The density of states near the Fermi level and surface energy in this table were calculated for 13 films with (001) faces with PBE. The calculations were run in FLEUR MaX-R8.1.

| crystal | crystal structure | film | DOS within 0.2 eV of the Fermi level (states/eV per atom) | surface energy (J/m²) |
|---|---|---|---|---|
| HfN(001) | rock salt | 9.1 Å | 0.4 | 1.495 |
| NiB(001) | Cmcm | 10.4 Å | 0.3 | 2.489 |
| S(001) | Cmmm | 7.7 Å | 0.5 | 0.029 |
| In(001) | I4/mmm | 9.2 Å | 0.5 | 0.368 |
| ZrNi(001) | Cmcm | 6.1 Å | 1.1 | 1.911 |
| ZrC(001) | rock salt | 18.8 Å | 0.1 | 1.586 |
| VO2(001) | P4_2/mnm | 7.1 Å | 0.5 | 1.219 |
| TiGe2(001) | Fddd | 4.4 Å | 0.6 | 1.294 |
| WSi2(001) | I4/mmm | 15.6 Å | 0.4 | 2.499 |
| Te(001) | Pm-3m | 16.0 Å | 0.6 | 0.157 |
| W2Mo(001) | Fmmm | 6.7 Å | 0.9 | 3.304 |
| TiSi2(001) | Fddd | 4.3 Å | 0.8 | 1.818 |
| MnFe2(001) | Fmmm | 12.1 Å | 1.2 | 2.556 |

The density of states near the Fermi level is highest for MnFe2(001) and lowest for ZrC(001), with values of 1.2 states/eV per atom and 0.1 states/eV per atom. For the crystals listed, the surface energy and the density of states near the Fermi level appear to be unrelated in any clear way.